### Table of elastic constant C13 and Young's modulus for crystals of space group P4/mmm

The table lists the elastic constant C13 and Young's modulus of 11 crystals of space group P4/mmm. All values were calculated with PET-MAD-S 1.6 in UPET.

| crystal | C13 (GPa) | Young's modulus (GPa) |
|---|---|---|
| Rb2AgSbI6 | 9 | 18.97 |
| CsHg4As3 | 18 | 25.15 |
| Cs2CuBiBr6 | 17 | 30.04 |
| CsTlF2 | 16 | 31.46 |
| Cd2SbI | 18 | 37.22 |
| NaAgF2 | 40 | 38.80 |
| HgSnPb2Te4 | 18 | 45.25 |
| In2SbP | 29 | 88.77 |
| Al2SbP | 40 | 107.00 |
| ZnAgPt2 | 151 | 152.07 |
| Sr2LuVO6 | 54 | 205.76 |

Among these crystals, the elastic constant C13 is highest for ZnAgPt2 (151 GPa). It is lowest for Rb2AgSbI6 (9 GPa). Crystals with a higher elastic constant C13 mostly have a higher Young's modulus as well. Compare CsHg4As3 with CsTlF2. The elastic constant C13 is higher for CsHg4As3 (18 GPa against 16 GPa). The Young's modulus is lower for CsHg4As3 (25.15 GPa against 31.46 GPa). This runs against the tendency.